Results for crystals that contain titanium: densities of states near the Fermi level

Calculations with LDA in Elk yield the densities of states near the Fermi level of 10 crystals that contain titanium, which the table collects. Relaxation of the crystal structures had been done with PBE before the present calculations. The mean atomic mass requires no calculation of the crystal. It follows from the formula alone.

| crystal | structure | DOS within 0.2 eV of the Fermi level (states/eV per atom) | mean atomic mass (u) |
|---|---|---|---|
| TiFe | CsCl type | 0.3 | 51.9 |
| HfTiSi3Ge | C2 | 0.4 | 63.9 |
| TiGa3 | I4/mmm | 0.4 | 64.3 |
| TiCdNiCu | P4mm | 0.5 | 70.6 |
| Ti4ZnPbC2 | P-6m2 | 0.5 | 61.0 |
| TiH2 | fluorite | 0.6 | 16.6 |
| Ti4ZnGaC2 | P-6m2 | 0.6 | 43.8 |
| Ti2V2WMo | C2/m | 1.2 | 79.6 |
| Ti2V3Mo3 | Pmm2 | 1.2 | 67.1 |
| TiCo | CsCl type | 1.3 | 53.4 |

The highest density of states near the Fermi level in the table belongs to TiCo, the lowest density of states near the Fermi level to TiFe. In this table, the mean atomic mass and the density of states near the Fermi level are not related in any clear way.